# Crystals that contain cobalt compared by volume per atom and Drude plasma energy

This entry collects calculated values of the volume per atom and Drude plasma energy for 6 crystals that contain cobalt. All calculations were carried out in VASP at the PBE level.

```
crystal   structure  volume per atom (Å³)  Drude plasma energy (eV)
Co2NiAg      P4/mmm                 12.62                      6.18
HfCo2Si2     I4/mmm                 13.35                      4.38
CoNiW2         Pmmm                 13.28                      5.43
CoNi2Pd      I4/mmm                 12.11                      5.98
FeCo3         P-3m1                 11.07                      5.60
LaCo2Si2     I4/mmm                 16.12                      3.89
```

Crystals with a higher Drude plasma energy tend, on the whole, to have a smaller volume per atom. An exception is Co2NiAg compared with FeCo3: its Drude plasma energy is higher, 6.18 eV against 5.60 eV, yet its volume per atom, 12.62 Å³, is larger than the 11.07 Å³ of FeCo3.